## Change in volume per atom, maximum gap near the Fermi level and distance to the site's neighbours calculated for point defects in crystals that contain cadmium

Using the unnamed code, we computed the change in volume per atom, maximum gap near the Fermi level and distance to the site's neighbours of 10 point defects in crystals that contain cadmium at the PBE level. The results are listed in the table.

```
crystal      crystal structure                                                               defect  change in volume (%)  max. gap near the Fermi level (eV)  mean distance to neighbours (Å)
Cd4SeS3                   Pmm2                                           Mn-doped, cell of 32 atoms                 −1.19                               0.651                           2.4339
ZnCdAs4                   F222                                            P-doped, cell of 24 atoms                 −0.90                               0.230                           2.4565
Cd2SeS                      Pm                                            P-doped, cell of 32 atoms                 −0.85                               0.609                           2.5363
MgCd2SeS2                 P3m1                                                                25% P                 −0.05                               0.509                           2.5924
V2Cd2O7                   C2/m                                            N-doped, cell of 33 atoms                  0.32                               1.567                           1.8040
Ca2CdHgS4                 P3m1                                                              6.25% P                  0.33                               0.234                           2.6788
MgCdPI                    P3m1    S-doped, −1% biaxial strain in the (0001) plane, cell of 36 atoms                  0.36                               0.446                           2.5400
Zn3CdSeS3                   Cm  Cl-doped, +1.6% biaxial strain in the (001) plane, cell of 32 atoms                  1.44                               1.308                           2.7340
MgZn2Cd2S5                 R3m                                           Te-doped, cell of 40 atoms                  2.06                               1.407                           2.6581
Zn3CdTe2SeS                 Cm                                           Cl-doped, cell of 32 atoms                  3.18                               0.749                           2.8876
```

The distance to the site's neighbours and the change in volume per atom are positively correlated: where the distance to the site's neighbours is larger, the change in volume per atom is usually larger too. Comparing P-doped ZnCdAs4 and N-doped V2Cd2O7 shows a deviation from this behaviour, since P-doped ZnCdAs4 combines a larger distance to the site's neighbours (2.4565 Å against 1.8040 Å) with a change in volume per atom that is smaller (−0.90 % against 0.32 %). Among the crystals considered, Cl-doped Zn3CdTe2SeS has the largest change in volume per atom (3.18 %), whereas Mn-doped Cd4SeS3 has the smallest change in volume per atom (−1.19 %). Averaged over the 4 crystals that contain zinc, the change in volume per atom is 1.45 %, against −0.18 % for the others.